### Films that contain magnesium: band gap and electron affinity

The table lists 9 films that contain magnesium. For each one it gives the band gap and electron affinity. All values were calculated with WC in SIESTA 5.4.2. The structures used here come from an earlier relaxation with PBE, which is another method.

```
crystal,crystal structure,film,band gap (eV),electron affinity (eV)
MgCd4TeS4(100),I-4m2,6.4 Å,1.2,3.8
Mg2SiSnN4(100),I-4,4.7 Å,0.7,3.6
MgZn2HgO4(11-20),P3m1,5.0 Å,1.3,3.9
Mg2ZnCdO4(010),Cm,8.4 Å,1.6,3.8
Mg3ZnO4(11-20),P3m1,4.9 Å,2.4,2.8
Mg3HgSeS3(11-20),P3m1,8.3 Å,2.2,3.7
MgZnCdTe3(11-20),P3m1,6.8 Å,2.0,3.5
MgZnO2(11-20),P3m1,8.2 Å,2.1,3.4
CaMgGe(110),half-Heusler,9.6 Å,0.8,2.4
```

Mg2SiSnN4(100) has the smallest band gap of all entries. Mg3ZnO4(11-20) has the largest band gap. Knowing the electron affinity of a crystal in this table does not help you guess its band gap. The mean band gap is 1.9 eV for the 5 crystals that contain zinc. It is 1.2 eV for the remaining crystals.